## Computed lattice parameter a and maximum zone-centre phonon frequency without LO shift of crystals of the CsCl type

I computed lattice parameter a and maximum zone-centre phonon frequency without LO shift for 16 crystals of the CsCl type with r2SCAN, using VASP 6.6.1. The results are in the table.

| crystal | a (Å) | max. phonon at Γ, no LO shift (cm⁻¹) |
|---|---|---|
| CsI | 4.614 | 58.3 |
| RbI | 4.433 | 63.3 |
| KI | 4.293 | 77.6 |
| LuCd | 3.650 | 112.5 |
| GaAg | 3.265 | 113.8 |
| TaRu | 3.158 | 141.1 |
| MgTl | 3.632 | 149.7 |
| InRh | 3.209 | 176.3 |
| TiRh | 3.094 | 191.6 |
| NiPd | 2.960 | 210.5 |
| TaMo | 3.219 | 227.4 |
| YMg | 3.812 | 229.8 |
| MgCu | 3.115 | 242.1 |
| MgSc | 3.598 | 268.0 |
| BeAu | 2.945 | 272.8 |
| AlFe | 2.849 | 367.5 |

Crystals with a larger lattice parameter a mostly have a lower maximum zone-centre phonon frequency without LO shift. One exception: YMg has a larger lattice parameter a than TaRu, 3.812 Å against 3.158 Å, but its maximum zone-centre phonon frequency without LO shift is higher, 229.8 cm⁻¹ against 141.1 cm⁻¹. LuCd and MgSc have nearly the same lattice parameter a, 3.650 Å and 3.598 Å, but clearly different maximum zone-centre phonon frequencies without LO shift: 112.5 cm⁻¹ and 268.0 cm⁻¹. Of all entries, AlFe has the highest maximum zone-centre phonon frequency without LO shift (367.5 cm⁻¹) and CsI the lowest (58.3 cm⁻¹). The 3 crystals that contain iodine have a mean maximum zone-centre phonon frequency without LO shift of 66.4 cm⁻¹. The others average 207.9 cm⁻¹.